The table lists the ionisation energy, electron affinity and minimum direct gap of 9 films with (001) faces, calculated with HSE06 in Quantum ESPRESSO. Relaxation of the structures was done earlier with PBEsol, not with the method used here.

```
crystal,crystal structure,film,ionisation energy (eV),electron affinity (eV),minimum direct gap (eV)
RbKH2(001),–,"11 Å, Rb at the surface",3.827,0.628,4.08
CaS(001),rock salt,8.5 Å,5.427,1.854,3.57
CsBr(001),rock salt,7.2 Å,6.387,1.077,5.31
CsCl(001),rock salt,13.8 Å,6.664,0.817,5.87
RbBr(001),rock salt,10.2 Å,6.590,1.259,5.33
BaCl2(001),–,"9 Å, Cl at the surface",7.749,1.284,6.49
Si(001),diamond,"9.5 Å, H-capped",5.553,3.566,1.99
TiO2(001),–,"7 Å, Ti at the surface",6.606,3.519,3.19
RbCl(001),rock salt,16.4 Å,6.940,0.932,6.01
```

Where the minimum direct gap is larger, the ionisation energy is usually higher too. RbKH2(001) goes against this: its minimum direct gap is larger than that of Si(001) (4.08 eV against 1.99 eV), yet its ionisation energy is lower (3.827 eV against 5.553 eV). The ionisation energy averages 7.118 eV among the 3 crystals that contain chlorine and 5.732 eV among the rest.